### Calculated layer spacing and energy above the bulk for sheets that contain bismuth

The table below gives the layer spacing and energy above the bulk for 8 sheets that contain bismuth. All numbers come from PET-OMat-S+D3(BJ) calculations run in UPET.

```
crystal         form  layer spacing (Å)  energy above the bulk (J/m²)
VBiC2       2 layers               6.57                          0.70
BiTeI       2 layers               6.90                          0.29
Bi4TeSe5    2 layers               9.70                          0.35
ScBiTe2S    2 layers               9.75                          0.67
BiSb3Te5Se  3 layers               9.91                          0.42
Sc2BiSbTe6  2 layers              10.07                          0.57
MnBi2Te4    2 layers              13.45                          0.41
CaBiS2F     2 layers              13.75                          0.67
```

CaBiS2F has a layer spacing of 13.75 Å. This is the largest layer spacing in the table. VBiC2 has the smallest layer spacing, at 6.57 Å. I could not find a clear trend between the energy above the bulk and the layer spacing in this table.